Listed: work function and density of states near the Fermi level of 7 films that contain silicon. All values were calculated with LDA in VASP. The calculations used structures previously relaxed with PBE.

| crystal | crystal structure | film | work function (eV) | DOS within 0.2 eV of the Fermi level (states/eV per atom) |
|---|---|---|---|---|
| CoNiSi4(101) | P4/mmm | 12.4 Å | 5.13 | 0.27 |
| Pd2SiGe(100) | Pmn2_1 | 3.5 Å | 5.14 | 0.28 |
| PdPtSi2(010) | Pmc2_1 | 18.2 Å | 5.08 | 0.42 |
| CoNiSi2(010) | Pmc2_1 | 17.5 Å | 4.48 | 0.44 |
| CoPtSi4(11-20) | R-3m | 3.9 Å | 4.96 | 0.44 |
| Si2GeC(100) | Pmn2_1 | 5.2 Å | 5.01 | 0.45 |
| NbPdSi(001) | Pnma | 15.0 Å | 4.49 | 0.70 |

The work function of Pd2SiGe(100), 5.14 eV, is the largest work function in the table. At the other end stands CoNiSi2(010) with 4.48 eV. A tendency is seen for the density of states near the Fermi level to be lower in crystals whose work function is larger. An exception is Si2GeC(100): its work function is larger than that of CoNiSi2(010) (5.01 eV against 4.48 eV), yet its density of states near the Fermi level is higher (0.45 states/eV per atom against 0.44 states/eV per atom). CoNiSi2(010) and NbPdSi(001) have nearly the same work function (4.48 eV and 4.49 eV) but clearly different densities of states near the Fermi level (0.44 states/eV per atom and 0.70 states/eV per atom).